For 10 crystals of two elements, we worked out the volume per atom, Fermi velocity and density. The method was HSE12s, and the program was the unnamed code. The table shows the values.

```
crystal,structure,volume per atom (Å³),mean Fermi velocity (×10⁵ m/s),density (g/cm³)
Pd3Pt,Cu3Au type,14.86,3.325,14.367
TaRh,P4/nmm,15.89,4.499,14.836
TaNi,P4/nmm,14.15,5.092,14.061
PtRh3,Cu3Au type,13.79,5.652,15.170
TaPd,P4/nmm,16.30,5.756,14.637
WMo,CsCl type,15.54,6.573,14.944
TaPt,P4/nmm,16.57,6.671,18.838
TaMo,CsCl type,16.47,7.855,13.959
NbMo,CsCl type,16.39,9.215,9.569
Au3Pt,Cu3Au type,16.92,9.290,19.288
```

In the table, the Fermi velocity ranges from 3.325 ×10⁵ m/s for Pd3Pt to 9.290 ×10⁵ m/s for Au3Pt. So Au3Pt has the highest Fermi velocity and Pd3Pt the lowest Fermi velocity. There is a trend in the table. Crystals with a larger volume per atom tend to have a higher Fermi velocity. Pd3Pt does not fit the trend when compared with PtRh3. It has the larger volume per atom of the two (14.86 Å³ and 13.79 Å³). However, its Fermi velocity is lower (3.325 ×10⁵ m/s and 5.652 ×10⁵ m/s).